The table lists the maximum gap near the Fermi level and maximum atomic spin moment of 14 point defects in crystals that contain lithium, calculated with HSE06 in VASP. The crystal structures had been relaxed with PBE before these calculations.

| crystal | crystal structure | defect | max. gap near the Fermi level (eV) | max. spin moment of an atom (μB) |
|---|---|---|---|---|
| Li2Be2GeS | P4mm | Be-on-Ge antisite, cell of 24 atoms | 0.5 | 0.000 |
| Li2IrReO6 | R-3 | 12.5% Zn | 0.7 | 0.243 |
| Li2NbMn3O8 | C2/m | Mg-doped, cell of 28 atoms | 0.8 | 3.743 |
| Li4PbSe2I2 | P4/mmm | 25% S | 1.1 | 0.134 |
| Li5PCl2 | P2/m | Li vacancy (site 3 of 5), cell of 31 atoms | 1.9 | 0.115 |
| LiMnO2 | Pmmn | Li interstitial, cell of 33 atoms | 2.2 | 4.151 |
| LiNbMnO4 | P4_322 | F-doped, cell of 28 atoms | 2.2 | 4.545 |
| Na3LiI4 | P-43m | Cu interstitial, cell of 33 atoms | 3.1 | 0.207 |
| Li3BrCl2 | P3m1 | Te-doped, cell of 48 atoms | 3.5 | 0.479 |
| LiI | wurtzite | Li interstitial, −1.2% biaxial strain in the (0001) plane, cell of 37 atoms | 3.7 | 0.085 |
| LiBr | rock salt | Br vacancy, cell of 53 atoms | 3.8 | 0.007 |
| Li2TaNbO6 | R-3 | Hf-doped, cell of 40 atoms | 3.9 | 0.072 |
| Li2CN2 | I4/mmm | S-doped, cell of 45 atoms | 4.6 | 0.285 |
| NaLiCl2O8 | Amm2 | Se-doped, cell of 24 atoms | 5.2 | 0.246 |

The maximum gap near the Fermi level and the maximum atomic spin moment show no clear relation in this set. The maximum gap near the Fermi level is largest for Se-doped NaLiCl2O8 (5.2 eV) and smallest for the Be-on-Ge antisite in Li2Be2GeS (0.5 eV).